## Crystals of four elements: minimum direct gap and effective hole mass

The minimum direct gap and effective hole mass given here for 9 crystals of four elements are computed values. They come from revTPSS calculations carried out with VASP 6.6.1. The geometries used here come from an earlier relaxation with PBE. The mean atomic mass in the table comes from the formula alone. No calculation was needed for it.

| crystal | structure | mean atomic mass (u) | minimum direct gap (eV) | hole mass (mₑ) |
|---|---|---|---|---|
| BaCa7Zn4S12 | Pm | 44.34 | 2.360 | 0.7 |
| Al2GaBN4 | P3m1 | 23.82 | 3.244 | 0.7 |
| YAl2BN4 | P3m1 | 26.21 | 2.053 | 0.7 |
| Sc3GaInN5 | R3m | 38.94 | 1.784 | 0.6 |
| Sc3InBN5 | R3m | 33.05 | 1.598 | 0.6 |
| LiAgBrCl | P4/mmm | 57.54 | 3.403 | 0.6 |
| BaZn4Pb7S12 | Pm | 93.08 | 1.643 | 0.4 |
| YScInN3 | I4mm | 48.45 | 0.690 | 0.4 |
| AlGaSbAs | R3m | 73.35 | 0.456 | 0.1 |

The minimum direct gap of LiAgBrCl is the largest in this set, at 3.403 eV. At the other end, AlGaSbAs has a minimum direct gap of 0.456 eV. The effective hole mass generally increases with the minimum direct gap. This holds for most, though not necessarily all, of the crystals. LiAgBrCl and YAl2BN4 run against this trend. LiAgBrCl has the larger minimum direct gap (3.403 eV against 2.053 eV). Yet its effective hole mass is smaller, at 0.6 mₑ against 0.7 mₑ.